## Young's modulus, formation energy, mean nearest-neighbour distance and bulk modulus of crystals of space group I4/mmm that contain oxygen: calculated values

We calculated the Young's modulus, formation energy, mean nearest-neighbour distance and bulk modulus of 10 crystals of space group I4/mmm that contain oxygen with MACE-MPA-0, using MACE, and collected the results in the table below.

```
crystal        Young's modulus (GPa)  formation energy (eV/atom)  mean nearest-neighbour distance (Å)  bulk modulus (GPa)
Ba4ZnCu2HgO8                   64.45                      -1.813                               2.1376                61.6
Na4Ta2NbBiO12                 225.82                      -2.321                               2.1484               157.8
HfTiTa2O8                     202.79                      -2.977                               2.1512               260.3
Ba4TaNbAl2O12                 232.44                      -3.017                               2.1585               145.8
Zr3Hf2O10                     240.25                      -3.534                               2.2134               237.1
Ba4ZrHf2TiO12                 234.73                      -3.411                               2.2353               158.3
Ba3Sn2O7                      154.48                      -2.415                               2.2650               110.6
Ba2Hf2S5O                     104.77                      -2.084                               2.5442                76.2
Bi2TeO2                        86.92                      -1.039                               2.5755                87.0
Sr4As2O                        72.03                      -1.650                               2.7484                48.2
```

The highest bulk modulus in the table was found for HfTiTa2O8, at 260.3 GPa, and the lowest for Sr4As2O, at 48.2 GPa. Across the table, the bulk modulus and the Young's modulus mostly increased together. Against this tendency, the bulk modulus of HfTiTa2O8 (260.3 GPa) exceeded that of Ba4TaNbAl2O12 (145.8 GPa), while the Young's modulus of HfTiTa2O8, at 202.79 GPa, was lower than that of Ba4TaNbAl2O12, at 232.44 GPa. For the 4 crystals that contain hafnium, the mean bulk modulus came to 183.0 GPa. For the remaining crystals it came to 101.8 GPa.